### Calculated maximum gap near the Fermi level and change in volume per atom of point defects in crystals that contain titanium

We calculated the maximum gap near the Fermi level and change in volume per atom of 9 point defects in crystals that contain titanium with r2SCAN+D3(BJ)-ATM as implemented in the unnamed plane-wave code, and the table that follows reports the values obtained.

| crystal | crystal structure | defect | max. gap near the Fermi level (eV) | change in volume (%) |
|---|---|---|---|---|
| TiSn3O8 | C222 | 16.7% Sb | 2.787 | 1.0 |
| HfTi3O8 | Immm | V-doped, cell of 36 atoms | 0.917 | -0.5 |
| ZrHf2TiO8 | P-42m | Ta-doped, cell of 48 atoms | 3.488 | -0.4 |
| TiZnO3 | R-3 | Cd-doped, cell of 40 atoms | 3.499 | 1.8 |
| SrTiO3 | cubic perovskite | Ta-doped, cell of 40 atoms | 2.451 | 1.4 |
| TiO2 | I4_1/amd | Pd-doped, cell of 30 atoms | 1.986 | 0.5 |
| TiS2 | CdI2 type | Hf-doped, cell of 27 atoms | 0.265 | 2.0 |
| HfTi2Pt4Sb4 | I-42m | Zr-doped, cell of 44 atoms | 1.066 | 0.7 |
| Hf3TiO8 | P-43m | Nb-doped, cell of 48 atoms | 3.638 | 0.5 |

No evident connection between the maximum gap near the Fermi level and the change in volume per atom can be read from the table.